We now look at 8 crystals of space group Cmmm. Their transverse speed of sound and formation energy, as given below, come from PBEsol calculations carried out in VASP 6.6.1.

```
crystal    transverse speed of sound (km/s)  formation energy (eV/atom)
TiTa                                   1.96                      0.0584
TaW                                    2.11                     -0.0637
In3Ni2Au                               2.13                     -0.2146
In3Ni2Ag                               2.23                     -0.1338
In3Ni2Cu                               2.35                     -0.1702
SrCaPd4P4                              2.86                     -0.9023
Al3Ni5                                 3.48                     -0.5840
W2MoO9                                 4.49                     -2.1103
```

Crystals with a higher transverse speed of sound mostly have a lower formation energy, although this is a tendency rather than a strict rule. An exception appears with In3Ni2Ag and In3Ni2Au. The formation energy of In3Ni2Ag is higher (-0.1338 eV/atom, against -0.2146 eV/atom for In3Ni2Au), even though In3Ni2Ag has the higher transverse speed of sound (2.23 km/s, against 2.13 km/s). W2MoO9 has the highest transverse speed of sound of the table, 4.49 km/s. At the other end is TiTa, with 1.96 km/s.